Here are 8 crystals that contain nickel with their transverse speed of sound, shear modulus, maximum zone-centre phonon frequency without LO shift and longitudinal speed of sound. Every value comes from a PET-OMat-S calculation in UPET 0.3.1.

```
crystal     structure  transverse speed of sound (km/s)  shear modulus (GPa)  max. phonon at Γ, no LO shift (cm⁻¹)  longitudinal speed of sound (km/s)
FeNiB8           C2/m                             5.286                123.6                                   898                                 9.5
Ni2PtIrSi4         Pm                             2.980                 83.9                                   406                                 5.5
Fe3NiPdPt        Pmm2                             2.637                 77.9                                   240                                 4.2
CoNiCu           P3m1                             2.895                 75.6                                   267                                 5.6
NbGaNi2        P4/mmm                             2.829                 69.9                                   235                                 5.5
TiAlNi6          Pmm2                             2.926                 65.8                                   327                                 5.9
Ni3Au            Pmmm                             2.134                 56.0                                   251                                 4.5
NiPdSi2        Pmn2_1                             2.868                 55.6                                   415                                 5.8
```

Sort by longitudinal speed of sound and the transverse speed of sound mostly climbs along, though a few crystals step out of line. NiPdSi2 breaks this: its longitudinal speed of sound is higher than that of Ni2PtIrSi4, 5.8 km/s against 5.5 km/s, yet its transverse speed of sound is lower, 2.868 km/s against 2.980 km/s. The highest longitudinal speed of sound belongs to FeNiB8, at 9.5 km/s, and the lowest longitudinal speed of sound to Fe3NiPdPt, at 4.2 km/s.